**Data on band gaps for crystals that contain oxygen**

Using VASP with r2SCAN, we calculated the band gaps of 13 crystals that contain oxygen, and the results are collected in the table. Prior to these calculations, PBE was used to relax the structures. Mean atomic mass is not a calculated result but follows from the chemical formula.

| crystal | structure | mean atomic mass (u) | band gap (eV) |
|---|---|---|---|
| Ta3CrO8 | Immm | 60.2 | 0.00 |
| HfWO4 | Pmn2_1 | 71.1 | 0.00 |
| ZnCuSn2O6 | R3 | 46.2 | 0.00 |
| NaScFe2O4 | P4/mmm | 30.5 | 0.00 |
| ZrRuSn2O6 | R3m | 52.6 | 0.00 |
| NaMn7O7F | P3m1 | 33.7 | 0.00 |
| MnHgPb2O4 | P4/mmm | 91.7 | 0.45 |
| Na2TeO | P31m | 47.4 | 0.47 |
| SrLi2Nb2O7 | I4/mmm | 33.3 | 1.99 |
| ZrSnO4 | I4_1/amd | 45.7 | 3.02 |
| RbYHf2O6 | P4/mmm | 62.7 | 3.55 |
| La2WO6 | I-42m | 62.0 | 4.38 |
| ZrHfSi2O8 | I-4 | 37.8 | 4.78 |

Comparing mean atomic mass with band gap across the entries reveals no clear pattern. Similar mean atomic mass need not mean similar band gap: NaMn7O7F (33.7 u, 0.00 eV) and SrLi2Nb2O7 (33.3 u, 1.99 eV) show this.